The Fermi velocity and density of states near the Fermi level of 14 crystals of space group I-4m2 were computed in VASP 6.6.1 at the PBEsol level and are listed here. The mean atomic mass column is derived from each formula rather than computed.

```
crystal,mean atomic mass (u),mean Fermi velocity (×10⁵ m/s),DOS within 0.2 eV of the Fermi level (states/eV per atom)
Cu2PtRh,106,1.94,1.3
CoNiCu2,61,2.13,1.2
Ti2NiSi,46,2.14,1.0
AlCoCuRu,63,2.23,1.0
NbAl2Ir,85,3.25,0.6
TiAlAgRu,71,3.40,0.7
TiGe,60,3.63,0.4
NbRuSi2,63,3.75,0.8
TlAgS2,94,4.36,0.7
PtSi,112,7.54,0.5
NiPtGe,109,8.49,0.3
AlSb,74,11.66,0.4
GePb,140,11.85,0.5
MgAl2Ga,37,12.33,0.4
```

The highest density of states near the Fermi level in the table belongs to Cu2PtRh, at 1.3 states/eV per atom, and the lowest to NiPtGe, at 0.3 states/eV per atom. Where the density of states near the Fermi level is higher, the Fermi velocity is usually lower. NbRuSi2 and NbAl2Ir run against this tendency: NbRuSi2 has the higher density of states near the Fermi level (0.8 states/eV per atom against 0.6 states/eV per atom), yet its Fermi velocity is higher, 3.75 ×10⁵ m/s against 3.25 ×10⁵ m/s. A mean density of states near the Fermi level of 1.2 states/eV per atom holds for the 3 crystals that contain copper. The remaining ones average 0.6 states/eV per atom.